**Crystals of space group P3m1: minimum direct gaps**

For this part of the report we calculated the minimum direct gaps of 14 crystals of space group P3m1 using WC in Quantum ESPRESSO 7.5, and the results are collected in the table. The structures we used were relaxed beforehand with a different method, PBE. The mean atomic mass column is simply worked out from each formula.

<table>
<tr><th>crystal</th><th>mean atomic mass (u)</th><th>minimum direct gap (eV)</th></tr>
<tr><td>LaLuO3</td><td>72</td><td>4.3</td></tr>
<tr><td>ScAlN2</td><td>25</td><td>3.1</td></tr>
<tr><td>Al2GaP3</td><td>36</td><td>1.9</td></tr>
<tr><td>Al2InP3</td><td>44</td><td>1.6</td></tr>
<tr><td>Y2AlGaN4</td><td>41</td><td>1.5</td></tr>
<tr><td>Sc2CS</td><td>33</td><td>1.3</td></tr>
<tr><td>MgZn3Se2S2</td><td>55</td><td>1.3</td></tr>
<tr><td>TiCdSbN</td><td>74</td><td>0.7</td></tr>
<tr><td>Al2InAs3</td><td>66</td><td>0.5</td></tr>
<tr><td>AlGaIn2N4</td><td>48</td><td>0.4</td></tr>
<tr><td>Al2InSb3</td><td>89</td><td>0.4</td></tr>
<tr><td>MgCd2Te2Se</td><td>97</td><td>0.4</td></tr>
<tr><td>ZnCd2Te2Se</td><td>104</td><td>0.3</td></tr>
<tr><td>ZnHgS2</td><td>83</td><td>0.2</td></tr>
</table>

Most of the time, the crystals whose minimum direct gap is larger are the ones whose mean atomic mass is lower. LaLuO3 and Sc2CS depart from this pattern. The minimum direct gap is larger for LaLuO3 (4.3 eV) than for Sc2CS (1.3 eV), yet the mean atomic mass of LaLuO3, at 72 u, is higher than the 33 u found for Sc2CS. We split the table into the 3 crystals that contain cadmium and the others. The mean minimum direct gap is 0.5 eV for the first group and 1.5 eV for the second. Looking at the minimum direct gap, the two ends are LaLuO3 (4.3 eV) and ZnHgS2 (0.2 eV). The minimum direct gap falls steadily along Al2InP3 1.6 eV, Al2InAs3 0.5 eV, Al2InSb3 0.4 eV, where one element moves down its group of the periodic table.